**Calculated onset of strong absorption and volume per atom, crystals that contain aluminium**

The following table holds onset of strong absorption and volume per atom of 9 crystals that contain aluminium, as computed with HSE06 in VASP.

```
crystal,structure,onset of absorption above 10 per μm (eV),volume per atom (Å³)
LaYAl2O6,P4/mmm,6.550,10.348
La2AlGaO6,R-3,6.981,11.302
Sr2TaAlO6,Fm-3m,6.021,11.793
La2ScAlO6,R-3,6.753,12.012
Al3B3SbP2N3,P31m,3.344,12.250
AlCuS2,P6_3/mmc,3.860,18.595
AlGa2Ag3S6,P31c,3.123,18.724
AlGa2Ag3S6,P31m,3.096,18.731
AlGaAg2Se4,I-4,3.265,24.924
```

The onset of strong absorption spans from 3.096 eV for AlGa2Ag3S6 (P31m) to 6.981 eV for La2AlGaO6. The volume per atom and the onset of strong absorption tend to move in opposite directions: a larger volume per atom usually comes with a lower onset of strong absorption.

La2AlGaO6 and LaYAl2O6 do not fit the tendency. With the larger volume per atom (11.302 Å³ against 10.348 Å³), La2AlGaO6 still has the higher onset of strong absorption (6.981 eV against 6.550 eV). For the 4 entries that contain oxygen, the mean onset of strong absorption comes to 6.576 eV. The other entries give 3.338 eV.